# Mean nearest-neighbour distance, formation energy and Young's modulus of crystals of space group P-6m2 that contain tin

We calculate the mean nearest-neighbour distance, formation energy and Young's modulus of 6 crystals of space group P-6m2 that contain tin. We use SevenNet-0 and run the calculations in SevenNet. The table below shows the results.

| crystal | mean nearest-neighbour distance (Å) | formation energy (eV/atom) | Young's modulus (GPa) |
|---|---|---|---|
| GaCu6Sn | 2.6117 | -0.039 | 62.65 |
| Ti6AlSn | 2.8678 | -0.338 | 46.33 |
| In2CdSnO6 | 2.0956 | -1.338 | 53.48 |
| In2CuSnO6 | 2.0292 | -1.261 | 69.46 |
| MgIn2SnO6 | 2.0530 | -1.705 | 87.00 |
| LaCeCu2Sn2 | 2.8515 | -0.549 | 57.11 |

The table shows a trend. The formation energy is usually higher in crystals whose mean nearest-neighbour distance is larger. An exception is Ti6AlSn against GaCu6Sn. Its mean nearest-neighbour distance is larger (2.8678 Å against 2.6117 Å), yet its formation energy is lower (-0.338 eV/atom against -0.039 eV/atom). GaCu6Sn has the highest formation energy in the table, at -0.039 eV/atom. MgIn2SnO6 has the lowest, at -1.705 eV/atom.